We calculated the longitudinal speed of sound and bulk modulus of 10 crystals of space group P-43m with PBEsol in Quantum ESPRESSO and give the results in the table. The column for mean atomic mass is taken from the formula alone.

```
crystal,longitudinal speed of sound (km/s),mean atomic mass (u),bulk modulus (GPa)
Al4SbP3,6.6,40.33,76
CuAg3I4,2.9,111.84,38
MgZn3Te4,3.7,91.36,47
Hg3PbTe4,2.4,164.92,37
Ga4SbP3,5.4,61.70,74
Hf3TiNi4Si4,5.9,77.54,166
In4SbP3,4.3,84.25,59
B4SbP3,8.9,32.24,148
Si5Sn3,5.5,62.07,68
Hg4TeSe3,2.9,145.86,49
```

Of the crystals in the table, B4SbP3 has the highest longitudinal speed of sound, 8.9 km/s, and Hg3PbTe4 the lowest, 2.4 km/s. In most cases a crystal whose longitudinal speed of sound is higher than another's has a mean atomic mass that is lower. Hf3TiNi4Si4 and Ga4SbP3 go the other way. Although the longitudinal speed of sound of Hf3TiNi4Si4 is higher (5.9 km/s versus 5.4 km/s), its mean atomic mass of 77.54 u is higher than the 61.70 u found for Ga4SbP3. Down the group, the longitudinal speed of sound drops step by step: B4SbP3 8.9 km/s, Al4SbP3 6.6 km/s, Ga4SbP3 5.4 km/s, In4SbP3 4.3 km/s.